# Volume per atom, elastic constant C44 and maximum zone-centre phonon frequency without LO shift of crystals that contain platinum

Each row is one of 12 crystals that contain platinum, with its calculated volume per atom, elastic constant C44 and maximum zone-centre phonon frequency without LO shift. The method was PET-OMAD-S, and the program was UPET 0.3.1.

| crystal | structure | volume per atom (Å³) | C44 (GPa) | max. phonon at Γ, no LO shift (cm⁻¹) |
|---|---|---|---|---|
| Ta2PtW | P4/mmm | 16.4 | 105.69 | 183.8 |
| AlCuPt2 | P4/mmm | 13.6 | 96.05 | 259.7 |
| Cu2AgPt | P4/mmm | 13.5 | 92.23 | 230.7 |
| Zn7Pt3 | Im-3m | 16.6 | 4.34 | 245.9 |
| V3Pt4 | I4/mmm | 14.3 | 109.60 | 289.2 |
| Nb3AlPtMo3 | R3 | 16.0 | 111.17 | 313.0 |
| Rb2PtC2 | P-3m1 | 25.6 | 5.13 | 1784.2 |
| GaPt | P2_13 | 14.7 | 52.84 | 223.0 |
| YPtAs | half-Heusler | 21.3 | 39.68 | 196.4 |
| LiPtRhBi | F-43m | 16.1 | 46.07 | 348.4 |
| Zr4Pt7Ge6 | Im-3m | 16.5 | 48.43 | 247.0 |
| K2Pt | antifluorite | 34.9 | 12.50 | 118.1 |

- Crystals with a higher elastic constant C44 tend to have a smaller volume per atom.
- One exception is Nb3AlPtMo3. Its elastic constant C44 is higher than that of Cu2AgPt, 111.17 GPa against 92.23 GPa. Yet its volume per atom is larger, 16.0 Å³ against 13.5 Å³.
- Nb3AlPtMo3 has the highest elastic constant C44 in the table, 111.17 GPa. Zn7Pt3 has the lowest elastic constant C44, 4.34 GPa.